Calculated defect formation energy and gap between filled and empty levels of selenium vacancies

The table below lists the defect formation energy and gap between filled and empty levels of 9 selenium vacancies, calculated with PBEsol in VASP.

```
crystal        crystal structure                                              defect  defect formation energy (eV)  gap between filled and empty levels (eV)
Zn6Se5S                     P3m1          Se vacancy (site 5 of 5), cell of 35 atoms                           3.4                                      1.39
Zn2TeSe                      R3m                        Se vacancy, cell of 27 atoms                           3.3                                      1.10
Ga2Se3                        Cc          Se vacancy (site 3 of 3), cell of 29 atoms                           2.6                                      1.28
Ga5CuSe8                   P-42m         Se vacancy (next to 3 Ga), cell of 27 atoms                           2.6                                      0.04
Bi3SbSe6                       –   Se vacancy (site 3 of 6), sheet, cell of 19 atoms                           1.9                                      0.19
PtSeS                          –                 Se vacancy, sheet, cell of 35 atoms                           1.9                                      0.89
GeSnBi4Te4Se4                  –   Se vacancy (site 1 of 4), sheet, cell of 27 atoms                           1.7                                      0.15
Sn3Se5S                        –   Se vacancy (site 1 of 5), sheet, cell of 26 atoms                           1.3                                      0.42
Ti3SnSe8                       –  Se vacancy (next to 3 Ti), sheet, cell of 35 atoms                           1.0                                      0.00
```

The highest defect formation energy in the table belongs to the Se vacancy in Zn6Se5S, at 3.4 eV, while the lowest is that of the Se vacancy in Ti3SnSe8, at 1.0 eV. A tendency can be observed for the defect formation energy to be higher in crystals whose gap between filled and empty levels is larger, though not without exceptions. Compared with the Se vacancy in Ga5CuSe8, the Se vacancy in Sn3Se5S has the larger gap between filled and empty levels (0.42 eV against 0.04 eV) and nevertheless the lower defect formation energy (1.3 eV against 2.6 eV), contrary to the tendency. Separating the 3 crystals that contain tin from the remainder gives mean values of the defect formation energy of 1.3 eV and 2.6 eV, respectively.